**Crystals of space group P4/nmm and their calculated volume per atom, maximum zone-centre phonon frequency without LO shift, density and minimum optical phonon frequency**

For 9 crystals of space group P4/nmm, the volume per atom, maximum zone-centre phonon frequency without LO shift, density and minimum optical phonon frequency given below were obtained from PBE calculations performed in VASP.

```
crystal    volume per atom (Å³)  max. phonon at Γ, no LO shift (cm⁻¹)  density (g/cm³)  min. optical phonon at Γ (cm⁻¹)
BeAgP                      14.6                                541.61              5.6                              −55
ZrHfN2                     11.9                                499.18             10.4                              113
LiMgP                      18.9                                382.04              1.8                             −107
ZrPtP2                     16.3                                328.51              8.9                              −93
TiCu                       14.4                                297.91              6.4                              172
SrClF                      20.5                                296.05              3.8                               99
LaNiIrAs2                  18.4                                250.10              9.7                               33
NaZnAs                     20.9                                217.44              4.3                               57
Ag2IBr                     27.2                                122.10              6.5                               18
```

The volume per atom of Ag2IBr, 27.2 Å³, is the largest volume per atom in the set. At the other end lies ZrHfN2, with 11.9 Å³. For the majority of entries, a higher maximum zone-centre phonon frequency without LO shift is accompanied by a smaller volume per atom. The tendency does not hold for LiMgP relative to TiCu: with 382.04 cm⁻¹ against 297.91 cm⁻¹, LiMgP has the higher maximum zone-centre phonon frequency without LO shift, but its volume per atom of 18.9 Å³ is larger than that of TiCu, 14.4 Å³. PBE usually gives volumes slightly larger than measured, and hence densities slightly too low. A negative value in the phonon frequency table represents an imaginary frequency and shows that the structure, as given, is not stable.